# Poisson's ratio and Young's modulus calculated for crystals of three elements

For 13 crystals of three elements we have calculated the Poisson's ratio and Young's modulus with rev-vdW-DF2, using CP2K, and the results are collected in the following table.

| crystal | Poisson's ratio | Young's modulus (GPa) |
|---|---|---|
| Cd5Te4Se (I4/mmm) | 0.3089 | 58.61 |
| HfSeS (R3m) | 0.2861 | 55.77 |
| SnSeS (P-3m1) | 0.2590 | 50.56 |
| PtSnS4 (P3m1) | 0.2519 | 64.58 |
| HfSnSe4 (P-3m1) | 0.2484 | 50.34 |
| BaAl2Te4 (I422) | 0.2432 | 40.83 |
| ScNiSb (half-Heusler) | 0.2402 | 164.28 |
| HfSnS4 (P-3m1) | 0.2373 | 63.24 |
| BaMg2Sb2 (P-3m1) | 0.2294 | 59.09 |
| WMo3S8 (P6_3/mmc) | 0.2243 | 104.99 |
| WMo3S8 (Cmcm) | 0.2242 | 105.04 |
| RuSbAs (Pmn2_1) | 0.2213 | 212.89 |
| WMoS4 (P-6m2) | 0.2210 | 101.76 |

Of all the crystals in the table, Cd5Te4Se has the highest Poisson's ratio, 0.3089, and WMoS4 the lowest, 0.2210. As a broad tendency, the crystals with the higher Young's modulus are those with the lower Poisson's ratio, but the tendency admits exceptions. Cd5Te4Se is an exception: its Young's modulus is higher than that of BaAl2Te4 (58.61 GPa against 40.83 GPa), yet its Poisson's ratio is higher, 0.3089 against 0.2432.